**Worked example: maximum gap near the Fermi level and change in volume per atom of bismuth-doped crystals**

The maximum gap near the Fermi level and change in volume per atom of 8 bismuth-doped crystals were calculated with r2SCAN+rVV10 in the unnamed code, and the results are collected in the following table.

```
crystal  crystal structure                      defect  max. gap near the Fermi level (eV)  change in volume (%)
CaF2              fluorite  Bi-doped, cell of 24 atoms                               5.887                   4.2
LaAlO3                R-3c  Bi-doped, cell of 40 atoms                               3.243                   7.2
PbTe             rock salt  Bi-doped, cell of 32 atoms                               0.751                  -0.5
Pb3SeS2             I4/mmm  Bi-doped, cell of 30 atoms                               0.287                   1.0
Al2AsP                  Pm  Bi-doped, cell of 48 atoms                               1.344                   1.4
In2O3                 R-3c  Bi-doped, cell of 40 atoms                               1.306                   1.6
GaN            zinc blende  Bi-doped, cell of 54 atoms                               1.114                   2.6
ZnS                    R3m  Bi-doped, cell of 30 atoms                               1.327                   3.6
```

As a rule, though not without exceptions, a larger maximum gap near the Fermi level goes together with a larger change in volume per atom in this table. Bi-doped Al2AsP and Bi-doped GaN go against this tendency. Bi-doped Al2AsP has the larger maximum gap near the Fermi level (1.344 eV against 1.114 eV), yet its change in volume per atom is smaller: 1.4 % against 2.6 %. Of all the crystals in the table, Bi-doped CaF2 has the largest maximum gap near the Fermi level, 5.887 eV, and Bi-doped Pb3SeS2 the smallest, 0.287 eV.